Maximum zone-centre phonon frequency without LO shift, elastic constant C13 and transverse speed of sound of crystals of space group R-3m

For 14 crystals of space group R-3m, the maximum zone-centre phonon frequency without LO shift, elastic constant C13 and transverse speed of sound were calculated with PET-OMAD-S. The program used was UPET 0.3.1. The table below shows the results. Calculations of this kind do not show whether all of these crystals can be made. Some of them exist only on paper.

| crystal | max. phonon at Γ, no LO shift (cm⁻¹) | C13 (GPa) | transverse speed of sound (km/s) |
|---|---|---|---|
| YSc6N7 | 650.0 | 89 | 5.798 |
| ScTaC2 | 714.7 | 122 | 4.320 |
| Sc2GaInN4 | 643.4 | 100 | 3.772 |
| SrCa4S5 | 334.1 | 38 | 3.609 |
| NaSbN2 | 560.6 | 28 | 3.554 |
| ZrTaV2N4 | 587.7 | 250 | 3.394 |
| ZrHf2TaN4 | 574.2 | 201 | 3.267 |
| Hf2AsC | 521.9 | 116 | 2.904 |
| TaNbSi2 | 381.9 | 146 | 2.505 |
| YTlS2 | 264.8 | 33 | 2.160 |
| K4BeP2 | 859.6 | 7 | 1.883 |
| ZnPbSe2 | 160.1 | 47 | 1.606 |
| TlBiSe2 | 143.9 | 31 | 1.515 |
| K4CdBi2 | 194.8 | 6 | 1.204 |

YSc6N7 has the highest transverse speed of sound, 5.798 km/s. K4CdBi2 has the lowest, 1.204 km/s. In general, the maximum zone-centre phonon frequency without LO shift is higher where the transverse speed of sound is higher, although there are exceptions. The tendency does not hold for SrCa4S5 and K4BeP2. For SrCa4S5, the transverse speed of sound is 3.609 km/s and the maximum zone-centre phonon frequency without LO shift is 334.1 cm⁻¹. For K4BeP2, they are 1.883 km/s and 859.6 cm⁻¹. So SrCa4S5 has the higher transverse speed of sound but the lower maximum zone-centre phonon frequency without LO shift. Averaged over the 3 crystals that contain scandium, the transverse speed of sound is 4.630 km/s. Averaged over the rest, it is 2.509 km/s.